The workflow computed density of states near the Fermi level and formation energy for 10 crystals of space group P-3m1. It used PBE as the method and SIESTA 5.4.2 as the program. The results are collected in the following table. The mean atomic mass is not a calculated result. It follows directly from the chemical formula.

| crystal | mean atomic mass (u) | DOS within 0.2 eV of the Fermi level (states/eV per atom) | formation energy (eV/atom) |
|---|---|---|---|
| Co2CuAuSn2 | 102.63 | 0.77 | 0.178 |
| CuAg2AuSn2 | 118.95 | 0.34 | 0.114 |
| In3Ni2 | 92.37 | 0.35 | -0.099 |
| Pd2Si3 | 59.42 | 0.47 | -0.114 |
| Ir2Si3 | 93.74 | 0.23 | -0.413 |
| CaAl2Ge2 | 47.86 | 0.11 | -0.415 |
| CaZn2Sb2 | 82.87 | 0.03 | -0.424 |
| YNbBe2Si2 | 42.67 | 0.21 | -0.553 |
| TaNb2C3 | 67.13 | 0.34 | -0.662 |
| Zr2TiN3 | 45.39 | 0.35 | -1.927 |

For Co2CuAuSn2, the formation energy is 0.178 eV/atom. No other crystal in the table reaches this value. At the other end, Zr2TiN3 has the lowest formation energy, -1.927 eV/atom. As a rule, the mean atomic mass is higher in crystals whose formation energy is higher. Pd2Si3 and CaZn2Sb2 are an example of an exception. Although the formation energy of Pd2Si3 is higher, at -0.114 eV/atom against -0.424 eV/atom, its mean atomic mass is lower, at 59.42 u against 82.87 u. A further exception concerns CaAl2Ge2 and TaNb2C3. Of the two, CaAl2Ge2 has the higher formation energy: -0.415 eV/atom compared with -0.662 eV/atom. Yet the mean atomic mass of CaAl2Ge2 is lower than that of TaNb2C3: 47.86 u compared with 67.13 u. Ir2Si3 and CaAl2Ge2 have nearly the same formation energy, -0.413 eV/atom and -0.415 eV/atom. Their mean atomic mass differs clearly, with 93.74 u for Ir2Si3 and 47.86 u for CaAl2Ge2.